## A table of lattice parameter a, density and lattice parameter b for crystals of space group Fmm2 that contain iodine

Using SevenNet 0.13.0 at the SevenNet-0 level, the lattice parameter a, density and lattice parameter b were worked out for 8 crystals of space group Fmm2 that contain iodine, as the table shows.

| crystal | a (Å) | density (g/cm³) | b (Å) |
|---|---|---|---|
| K2ReI3Cl3 | 10.442 | 3.859 | 11.1880 |
| K2Au2I3Cl3 | 11.334 | 4.296 | 11.0345 |
| Ca2Cd2SbAsI2 | 9.693 | 3.803 | 9.8940 |
| Rb2HfI3Cl3 | 10.571 | 3.863 | 11.7389 |
| Cs2HgPdI5Cl | 12.359 | 4.771 | 12.0527 |
| K2Au2I3F3 | 9.654 | 4.347 | 11.3585 |
| Cs2HgPdI3Cl3 | 10.882 | 4.470 | 11.8857 |
| K2Au2I3Br3 | 11.187 | 4.720 | 11.6070 |

At one end of the range was Cs2HgPdI5Cl, with a lattice parameter b of 12.0527 Å. At the other was Ca2Cd2SbAsI2, with 9.8940 Å. Where the density was higher, the lattice parameter b was usually larger too. A counterexample came from K2Au2I3F3 and Rb2HfI3Cl3: with 4.347 g/cm³ the density of K2Au2I3F3 was higher than the 3.863 g/cm³ of Rb2HfI3Cl3, but its lattice parameter b of 11.3585 Å was smaller than 11.7389 Å. The series K2Au2I3F3 11.3585 Å, K2Au2I3Cl3 11.0345 Å, K2Au2I3Br3 11.6070 Å replaced one element by the next one down its group, but the lattice parameter b did not change in one direction only. The mean lattice parameter b was 11.5800 Å for the 5 crystals that contain chlorine and 10.9532 Å for the remainder.

These results did not reveal which crystals could be made in practice. Some of them existed only on paper.